## Table of mean nearest-neighbour distance, Fermi velocity and density of states near the Fermi level for crystals that contain sodium

For 7 crystals that contain sodium, the mean nearest-neighbour distance, Fermi velocity and density of states near the Fermi level were calculated with PBEsol using CP2K, and the results are given below.

| crystal | structure | mean nearest-neighbour distance (Å) | mean Fermi velocity (×10⁵ m/s) | DOS within 0.2 eV of the Fermi level (states/eV per atom) |
|---|---|---|---|---|
| NaP | P4/mmm | 2.794 | 11.0 | 0.3 |
| NaHg | CsCl type | 3.133 | 11.0 | 0.4 |
| NaBi | P4/mmm | 3.434 | 10.8 | 0.4 |
| Na2HgSn | F-43m | 3.166 | 7.6 | 0.2 |
| Na2AgSn | F-43m | 3.080 | 7.5 | 0.4 |
| NaTiS2 | R-3m | 2.550 | 3.1 | 0.6 |
| NaCdO2 | R-3m | 2.312 | 1.2 | 1.4 |

Crystals with a higher density of states near the Fermi level mostly have a lower Fermi velocity, though not without exception. Against this tendency, NaHg combines a higher density of states near the Fermi level than Na2HgSn (0.4 states/eV per atom against 0.2 states/eV per atom) with a Fermi velocity that is higher (11.0 ×10⁵ m/s against 7.6 ×10⁵ m/s). The highest density of states near the Fermi level in the table belongs to NaCdO2 (1.4 states/eV per atom), the lowest to Na2HgSn (0.2 states/eV per atom).